Below are 7 crystals with the bcc structure with their elastic constant C11, Young's modulus and lattice parameter a. The values come from LDA calculations in CP2K.

| crystal | C11 (GPa) | Young's modulus (GPa) | a (Å) |
|---|---|---|---|
| K | 4.7 | 3.75 | 5.120 |
| Na | 10.4 | 8.74 | 4.114 |
| As | 136.0 | 89.13 | 3.293 |
| V | 316.8 | 73.75 | 2.927 |
| Fe | 351.8 | 284.42 | 2.769 |
| Mo | 527.3 | 338.94 | 3.114 |
| Cr | 586.2 | 356.04 | 2.787 |

Of all the entries, K has the largest lattice parameter a, at 5.120 Å. The smallest is that of Fe, at 2.769 Å. On the whole, the lattice parameter a is smaller where the elastic constant C11 is higher. Mo and V go against this: Mo has the higher elastic constant C11 (527.3 GPa against 316.8 GPa), yet its lattice parameter a is larger (3.114 Å against 2.927 Å).